## Table of formation energy and Young's modulus for crystals of three elements

Calculated values of the formation energy and Young's modulus follow for 7 crystals of three elements. The method is r2SCAN+D3(BJ), and the program is the unnamed code.

| crystal | structure | formation energy (eV/atom) | Young's modulus (GPa) |
|---|---|---|---|
| AsP3Te6 | Cm | 0.143 | 43 |
| Bi2Te2Se | Cm | -0.299 | 39 |
| W2TeS3 | Pmn2_1 | -0.744 | 96 |
| Sc4C3N | Pm-3m | -0.800 | 240 |
| ScSiSe3 | P-31m | -1.227 | 49 |
| HfMoS4 | P-6m2 | -1.272 | 68 |
| Na3Li5Se4 | P-43m | -1.338 | 41 |

In this table, the Young's modulus and the formation energy show no clear relation. Averaged over the 3 crystals that contain tellurium, the formation energy is -0.300 eV/atom. Averaged over the others, it is -1.159 eV/atom.